**Change in volume per atom, distance to the site's neighbours and maximum gap near the Fermi level of point defects in crystals that contain carbon**

The table below gives change in volume per atom, distance to the site's neighbours and maximum gap near the Fermi level for 11 point defects in crystals that contain carbon, all calculated with r2SCAN using the unnamed code.

| crystal | crystal structure | defect | change in volume (%) | mean distance to neighbours (Å) | max. gap near the Fermi level (eV) |
|---|---|---|---|---|---|
| Sc4C3 | R-3m | 8.33% N | -0.8 | 2.4068 | 0.44 |
| Mg2C | antifluorite | 2.5% Se | 2.0 | 2.3681 | 0.92 |
| C | diamond | Co-doped, cell of 54 atoms | 2.6 | 1.7394 | 2.22 |
| GeC | P3m1 | B-doped, cell of 40 atoms | 0.9 | 2.0084 | 1.81 |
| CaC2 | C2/m | N-doped, cell of 24 atoms | -1.5 | 1.1792 | 2.31 |
| CO2 | P3_121 | B-doped, cell of 54 atoms | 1.2 | 1.4536 | 6.97 |
| Y2C3N6 | C2/m | 16.7% As | 25.8 | 1.7851 | 1.60 |
| SiC | R3m | 3.57% Sn | 1.7 | 2.0711 | 2.07 |
| Hf2CN4 | P-3m1 | Sn-doped, cell of 28 atoms | 0.7 | 2.0836 | 2.06 |
| Si7C | Pmm2 | Al-doped, cell of 32 atoms | 4.3 | 2.4331 | 0.21 |
| LiC2O2 | C2/m | P-doped, cell of 50 atoms | 3.6 | 1.5178 | 1.17 |

The largest maximum gap near the Fermi level in the table belongs to B-doped CO2 (6.97 eV), the smallest to Al-doped Si7C (0.21 eV). I see a general tendency for a larger maximum gap near the Fermi level to go with a smaller distance to the site's neighbours. One exception is SiC with 3.57% Sn: its maximum gap near the Fermi level is larger than that of P-doped LiC2O2 (2.07 eV against 1.17 eV), yet its distance to the site's neighbours is larger (2.0711 Å against 1.5178 Å).